The table lists the minimum direct gaps of 13 crystals of space group Amm2, calculated with PBEsol in GPAW. A relaxation with r2SCAN precedes these calculations and supplies the crystal structures. The mean atomic mass in the table follows from the formula and is not a calculated result.

```
crystal     mean atomic mass (u)  minimum direct gap (eV)
AlGa2InAs4                 72.62                    0.336
MgSiSb2O8                  35.33                    1.149
PbZrO3                     69.28                    2.802
NbPb2BiO6                  81.23                    1.800
KScHf2O6                   53.70                    3.643
MgSiAs2O8                  27.52                    2.198
MgSiP2O8                   20.19                    3.484
Hf2SnPb3O9                 82.75                    2.787
Si7Ge                      33.65                    0.617
ScNbPb2O6                  64.83                    2.657
Ba3HfTi2O9                 55.35                    2.856
AlGa2InP4                  50.64                    1.370
Zr2SnPb3O9                 71.12                    2.799
```

We find no clear link between the mean atomic mass and the minimum direct gap in this set. The 10 crystals that contain oxygen have a mean minimum direct gap of 2.618 eV, the others a mean of 0.774 eV. With only one element exchanged down its group, the minimum direct gap drops step by step: MgSiP2O8 3.484 eV, MgSiAs2O8 2.198 eV, MgSiSb2O8 1.149 eV. The largest minimum direct gap belongs to KScHf2O6 (3.643 eV), the smallest to AlGa2InAs4 (0.336 eV).

Some of the crystals here exist only on paper, and calculations like these do not tell which of them can be made.